### Computed mean nearest-neighbour distance and formation energy of crystals that contain palladium

For this part of the report, 9 crystals that contain palladium were calculated with LDA in the unnamed code, and their mean nearest-neighbour distance and formation energy are given in the table. The mean atomic mass in the table was not a result of the calculations but followed directly from the formula of each crystal.

| crystal | mean nearest-neighbour distance (Å) | mean atomic mass (u) | formation energy (eV/atom) |
|---|---|---|---|
| Co3PdSi4 (R3) | 2.31 | 49.4 | -0.63 |
| PdPt7Si4Ge4 (Cm) | 2.43 | 117.2 | -0.62 |
| PdPtSiGe (Cm) | 2.43 | 100.6 | -0.61 |
| CoPd2RuSi8 (P2/m) | 2.34 | 49.8 | -0.42 |
| PdPt3Te5Se3 (R3) | 2.61 | 130.5 | -0.29 |
| InNiCuPd (Pmmm) | 2.62 | 85.9 | -0.23 |
| Pd4PtRuSi6 (I-42m) | 2.42 | 74.2 | -0.23 |
| Fe5Co4Pd (P4/mmm) | 2.41 | 62.1 | 0.04 |
| CoPd2W2Si4 (P3m1) | 2.37 | 83.5 | 0.04 |

Crystals with a higher mean atomic mass tended to have a larger mean nearest-neighbour distance as well. The trend was broken by PdPt7Si4Ge4 and InNiCuPd: although the mean atomic mass of PdPt7Si4Ge4 (117.2 u) was higher than that of InNiCuPd (85.9 u), its mean nearest-neighbour distance (2.43 Å) was smaller than that of InNiCuPd (2.62 Å). These calculations did not show whether all of these crystals can actually be made, and some of them exist only on paper.